For 7 crystals of three elements, volume per atom, transverse speed of sound, elastic constant C33 and Poisson's ratio were calculated with PET-OMat-S in UPET, and the table gives the results.

```
crystal   structure  volume per atom (Å³)  transverse speed of sound (km/s)  C33 (GPa)  Poisson's ratio
SrZn3Ga        I4mm                 20.89                              1.85      59.96            0.315
ScAlSb2        P3m1                 33.15                              1.53      76.63            0.399
TlMo6Te8        R-3                 26.19                              1.72     111.75            0.257
Si14SnC       P-42m                 19.58                              4.52     140.99            0.238
NiAs2O6       P-31m                 10.22                              3.75     186.97            0.273
MnNi3Pt4       P4mm                 13.67                              2.22     222.24            0.312
TiCo2W       P4/mmm                 13.07                              2.25     252.30            0.379
```

As a rule, though not in every case, the crystals with a higher transverse speed of sound have a smaller volume per atom. An exception is Si14SnC. Its transverse speed of sound, 4.52 km/s, is higher than that of TiCo2W, 2.25 km/s, but its volume per atom, 19.58 Å³, is larger than the 13.07 Å³ of TiCo2W. The transverse speed of sound is highest for Si14SnC and lowest for ScAlSb2.